Calculated density and mean nearest-neighbour distance for crystals that contain boron

Calculated density and mean nearest-neighbour distance of 16 crystals that contain boron (PBE, the unnamed code).

| crystal | structure | density (g/cm³) | mean nearest-neighbour distance (Å) |
|---|---|---|---|
| LaRh3B2 | P6/mmm | 9.4 | 2.3969 |
| Fe3Ni5B4 | Pm | 7.8 | 2.1141 |
| In5BN6 | Cm | 6.7 | 1.9222 |
| ZrNb3B8 | P6/mmm | 6.6 | 2.0171 |
| MnMoB4 | Pmmm | 6.5 | 1.9290 |
| Zr2CrB2 | P4/mbm | 6.5 | 2.2431 |
| V5SiB2 | I4/mcm | 5.6 | 2.1836 |
| GaB5Sb3As3 | Cm | 5.6 | 2.1793 |
| B2Te5 | I4/m | 5.6 | 2.3990 |
| Ti6Ga2B | P-62m | 5.2 | 2.5370 |
| VMnB2Se6 | R-3 | 4.9 | 2.0853 |
| Al3In2BN6 | P3m1 | 4.8 | 1.8738 |
| Sc3SnB | Pm-3m | 4.4 | 2.5196 |
| ScBO3 | R-3c | 3.4 | 1.5380 |
| Al7BN8 | P3m1 | 3.2 | 1.8003 |
| AlBP2 | Cm | 2.6 | 2.0874 |

Here the mean nearest-neighbour distance says little about the density. The mean density is 3.5 g/cm³ among the 3 crystals that contain aluminium and 6.0 g/cm³ among the others.